## Debye temperature, density and lattice parameter a of crystals of the Cu3Au type that contain rhodium

Below are 8 crystals of the Cu3Au type that contain rhodium. Their Debye temperature, density and lattice parameter a come from calculations with PBEsol in Quantum ESPRESSO.

<table>
<tr><th>crystal</th><th>elastic Debye temperature (K)</th><th>density (g/cm³)</th><th>a (Å)</th></tr>
<tr><td>VRh3</td><td>556</td><td>11.3</td><td>3.76</td></tr>
<tr><td>TiRh3</td><td>500</td><td>10.8</td><td>3.80</td></tr>
<tr><td>Rh3Ir</td><td>491</td><td>15.2</td><td>3.79</td></tr>
<tr><td>RhIr3</td><td>458</td><td>20.3</td><td>3.82</td></tr>
<tr><td>ZrRh3</td><td>450</td><td>11.2</td><td>3.91</td></tr>
<tr><td>HfRh3</td><td>410</td><td>13.7</td><td>3.89</td></tr>
<tr><td>Pd3Rh</td><td>350</td><td>12.2</td><td>3.85</td></tr>
<tr><td>Au3Rh</td><td>183</td><td>17.9</td><td>4.00</td></tr>
</table>

The highest Debye temperature belongs to VRh3, with 556 K. The lowest Debye temperature belongs to Au3Rh, with 183 K. There is a trend in the table. Crystals with a higher Debye temperature tend to have a smaller lattice parameter a. ZrRh3 does not fit the trend when compared with Pd3Rh. It has the higher Debye temperature of the two (450 K and 350 K). However, its lattice parameter a is larger (3.91 Å and 3.85 Å).